**Crystals of space group R-3m that contain oxygen, with calculated minimum direct gap and formation energy**

For 12 crystals of space group R-3m that contain oxygen, the minimum direct gap and formation energy were calculated with PBE, using GPAW. The results are given in the following table.

```
crystal      minimum direct gap (eV)  formation energy (eV/atom)
Rb2O                           0.505                       -0.90
K2Sn2O3                        1.235                       -1.44
NaRhO2                         1.283                       -1.08
Na2Sn2O3                       1.544                       -1.35
KAsO2                          1.724                       -1.01
BaNb2P2O11                     2.056                       -2.61
Sn4BiSb3O14                    2.210                       -1.37
LuTaO4                         2.941                       -3.05
SiGeO4                         3.657                       -2.01
KScO2                          4.135                       -2.75
KYO2                           4.144                       -2.77
Ba3Nb2O8                       4.656                       -2.92
```

- Of all entries, Rb2O has the highest formation energy (-0.90 eV/atom) and LuTaO4 the lowest (-3.05 eV/atom).
- A higher formation energy mostly goes together with a smaller minimum direct gap in this table.
- Against the tendency, KAsO2 shows a higher formation energy than K2Sn2O3 (-1.01 eV/atom against -1.44 eV/atom) together with a larger minimum direct gap (1.724 eV against 1.235 eV).
- The 3 crystals that contain tin have a mean formation energy of -1.39 eV/atom. The others have a mean of -2.12 eV/atom.